Results for crystals of space group P-3m1: maximum atomic spin moments

Listed below are the maximum atomic spin moments of 12 crystals of space group P-3m1, as calculated with PBE in FLEUR. For the geometry, we used structures that had already been relaxed with PBEsol. No calculation is involved in the mean atomic mass. It is fixed by the formula.

```
crystal   max. spin moment of an atom (μB)  mean atomic mass (u)
NiPt                                  0.83                126.89
Eu2O3                                 6.10                 70.38
Ti3Ni2                                0.54                 52.20
CeLu2H9                               0.83                 41.59
Al2Co9Ge                              1.25                 54.75
NiPd                                  0.82                 82.56
Li2FeO2                               3.54                 20.34
CrFeSb2                               2.62                 87.84
CrFeTe2                               3.04                 90.76
EuAl2Si2                              6.66                 52.42
CrFeSe2                               2.82                 66.45
MnZnTe2                               4.02                 93.88
```

Knowing the mean atomic mass of a crystal here does not tell you much about its maximum atomic spin moment. If you take only the 3 crystals that contain nickel, the mean maximum atomic spin moment is 0.73 μB, compared with 3.43 μB for the rest.